The table below lists the band gap, electron affinity and mean nearest-neighbour distance of 6 films that contain bismuth, calculated with PBE in Quantum ESPRESSO 7.5.

| crystal | crystal structure | film | band gap (eV) | electron affinity (eV) | mean nearest-neighbour distance (Å) |
|---|---|---|---|---|---|
| Sr2AgAuBi2(11-20) | P-6m2 | 4.9 Å | 0.578 | 3.24 | 2.9213 |
| In6BiSb3P2(11-20) | – | 7 Å, P at the surface | 0.418 | 4.37 | 2.7477 |
| BiS2(001) | C2/m | 13.2 Å | 1.202 | 3.87 | 2.4235 |
| Bi2TeO2(101) | I4/mmm | 7.7 Å | 0.925 | 3.24 | 2.3771 |
| Bi2SeO2(101) | I4/mmm | 3.7 Å | 1.711 | 3.43 | 2.2974 |
| GaBiO3(001) | C2/m | 13.8 Å | 1.961 | 3.14 | 2.0495 |

The mean nearest-neighbour distance and the band gap broadly move in opposite directions: crystals with a larger mean nearest-neighbour distance mostly show a smaller band gap. The tendency does not hold for Sr2AgAuBi2(11-20) and In6BiSb3P2(11-20). The mean nearest-neighbour distance is 2.9213 Å for Sr2AgAuBi2(11-20) and 2.7477 Å for In6BiSb3P2(11-20), while the band gap is 0.578 eV and 0.418 eV respectively, so the band gap of Sr2AgAuBi2(11-20) is larger.